**Computed band gap and density of crystals of space group R3 that contain tin**

We calculated band gap and density for 11 crystals of space group R3 that contain tin. The method was LDA. The program was VASP 6.6.1. The results are listed below.

```json
[
  {"crystal": "MgSnBi2O6", "band gap (eV)": 3.0, "density (g/cm³)": 8.50},
  {"crystal": "Si7Sn", "band gap (eV)": 0.0, "density (g/cm³)": 3.43},
  {"crystal": "Fe4Si3Sn", "band gap (eV)": 0.0, "density (g/cm³)": 7.58},
  {"crystal": "Fe3RuSn4", "band gap (eV)": 0.0, "density (g/cm³)": 9.94},
  {"crystal": "La2SnPbO6", "band gap (eV)": 2.5, "density (g/cm³)": 7.48},
  {"crystal": "MgCdSn2O6", "band gap (eV)": 1.8, "density (g/cm³)": 6.63},
  {"crystal": "Ge7Sn", "band gap (eV)": 0.0, "density (g/cm³)": 6.06},
  {"crystal": "Zn4CdSnO6", "band gap (eV)": 1.6, "density (g/cm³)": 6.39},
  {"crystal": "AgAu3Sn4", "band gap (eV)": 0.0, "density (g/cm³)": 11.68},
  {"crystal": "ZnCdSn2O6", "band gap (eV)": 1.3, "density (g/cm³)": 7.17},
  {"crystal": "Si5Ge2SnC4", "band gap (eV)": 0.4, "density (g/cm³)": 4.43}
]
```

Fe4Si3Sn and La2SnPbO6 have nearly the same density, 7.58 g/cm³ and 7.48 g/cm³. Their band gaps differ clearly, at 0.0 eV and 2.5 eV. Sorting by density gives no clear order in band gap. The 5 crystals that contain oxygen have a mean band gap of 2.0 eV. The others have a mean of 0.1 eV.